# Mean nearest-neighbour distance and density of crystals of space group P-1

For 16 crystals of space group P-1, the table gives the mean nearest-neighbour distance and density as obtained from MACE-MPA-0+D3(BJ) calculations carried out with MACE 0.3.16. No calculation enters the mean atomic mass. It follows from the formula of each crystal.

| crystal | mean nearest-neighbour distance (Å) | density (g/cm³) | mean atomic mass (u) |
|---|---|---|---|
| Sn3Se2S4 | 2.598 | 5.102 | 71.4 |
| Sn2SeS3 | 2.596 | 4.964 | 68.8 |
| In2SeS | 2.593 | 5.673 | 85.2 |
| MnReS4 | 2.286 | 5.839 | 61.6 |
| Ba2Sr2ZrHf3O12 | 2.209 | 7.360 | 63.4 |
| Ba2LaRuO6 | 2.173 | 6.407 | 61.1 |
| Sc8Al2GaInN12 | 2.168 | 4.960 | 31.9 |
| Na4CuPdF8 | 2.064 | 3.790 | 29.6 |
| HfTiGe2O8 | 1.922 | 6.609 | 41.6 |
| Ga8GeSnO16 | 1.881 | 5.606 | 38.7 |
| Hf2SiGeO8 | 1.860 | 7.791 | 48.8 |
| NbAsO4 | 1.847 | 4.672 | 38.6 |
| CaAl2Ga2O7 | 1.821 | 3.638 | 28.8 |
| In2PO5 | 1.778 | 5.521 | 42.6 |
| Cu4P2O9 | 1.676 | 4.410 | 30.7 |
| KBH8O7 | 1.170 | 1.714 | 10.0 |

The largest mean nearest-neighbour distance in the table belongs to Sn3Se2S4 (2.598 Å), the smallest to KBH8O7 (1.170 Å). If the crystals are compared in pairs, the one with the larger mean nearest-neighbour distance mostly has the higher mean atomic mass too. Na4CuPdF8 and In2PO5 go against this trend. Na4CuPdF8 has the larger mean nearest-neighbour distance of the two (2.064 Å against 1.778 Å), yet its mean atomic mass, 29.6 u, is lower than that of In2PO5, 42.6 u. One more exception involves Sc8Al2GaInN12 and Hf2SiGeO8. If we compare the two, the mean nearest-neighbour distance of Sc8Al2GaInN12 is larger, 2.168 Å against 1.860 Å. Its mean atomic mass, however, is lower: 31.9 u for Sc8Al2GaInN12 and 48.8 u for Hf2SiGeO8. In mean nearest-neighbour distance, Ba2Sr2ZrHf3O12 and Sc8Al2GaInN12 hardly differ (2.209 Å against 2.168 Å). In mean atomic mass, however, they are well apart, at 63.4 u and 31.9 u.